This table gives the minimum direct gap, density and mean nearest-neighbour distance of 15 crystals of space group R3m. The values come from PBEsol calculations run in the unnamed plane-wave code. The mean atomic mass is not a result of the calculations. It follows from the formula.

| crystal | minimum direct gap (eV) | density (g/cm³) | mean atomic mass (u) | mean nearest-neighbour distance (Å) |
|---|---|---|---|---|
| AlIn3As2P2 | 0.4 | 4.8 | 72.9 | 2.51 |
| InGaZnO4 | 1.2 | 6.4 | 44.8 | 1.98 |
| HfTiCo2Sb2 | 1.1 | 9.5 | 98.0 | 2.52 |
| AlInAs2 | 0.5 | 4.8 | 72.9 | 2.50 |
| CdTe | 0.7 | 5.8 | 120.0 | 2.81 |
| AlGa2In2P5 | 0.9 | 4.1 | 55.1 | 2.39 |
| Sc4TeSeC2 | 0.4 | 3.9 | 51.3 | 2.26 |
| Al2GaInBP5 | 0.2 | 3.4 | 40.4 | 2.27 |
| AlGa4Sb5 | 0.1 | 5.3 | 91.5 | 2.65 |
| Y2O3 | 3.0 | 5.0 | 45.2 | 2.20 |
| Si3Ge5 | 0.5 | 4.3 | 55.9 | 2.40 |
| InAlSb2 | 0.4 | 5.0 | 96.3 | 2.70 |
| CsClO3 | 5.2 | 3.7 | 43.3 | 1.84 |
| Al7As5P2 | 2.1 | 3.4 | 44.7 | 2.42 |
| Al7Sb6As | 0.4 | 4.2 | 71.0 | 2.62 |

In most cases, the crystal with the higher mean atomic mass also has the larger mean nearest-neighbour distance. Some pairs break this pattern. Against the trend, the mean nearest-neighbour distance of InGaZnO4 is smaller than that of Al2GaInBP5, at 1.98 Å against 2.27 Å. This holds although the mean atomic mass of InGaZnO4 is higher, at 44.8 u against 40.4 u. The calculations cover crystals that may never have been made. Some of them exist only on paper.